**Crystals of space group Pm-3m: calculated transverse speed of sound, elastic constant C12 and volume per atom**

Here are the transverse speed of sound, elastic constant C12 and volume per atom I got for 8 crystals of space group Pm-3m. All values were calculated in Quantum ESPRESSO with PBEsol.

```
crystal   transverse speed of sound (km/s)  C12 (GPa)  volume per atom (Å³)
Mg3CdO4                                4.3        102                 10.63
InNi3N                                 2.8        150                 11.13
Cr3InN                                 3.9        137                 11.59
Sc3AlO                                 4.4         64                 16.30
GaCd3N                                 1.3         65                 18.77
La3AlN                                 2.8         34                 25.48
Sr3NCl3                                2.9         15                 25.89
Ca3AsCl3                               3.2         13                 26.26
```

Crystals with a higher elastic constant C12 mostly had a smaller volume per atom. InNi3N and Mg3CdO4 did not fit this. The elastic constant C12 of InNi3N was higher (150 GPa against 102 GPa), but its volume per atom was larger, 11.13 Å³ against 10.63 Å³.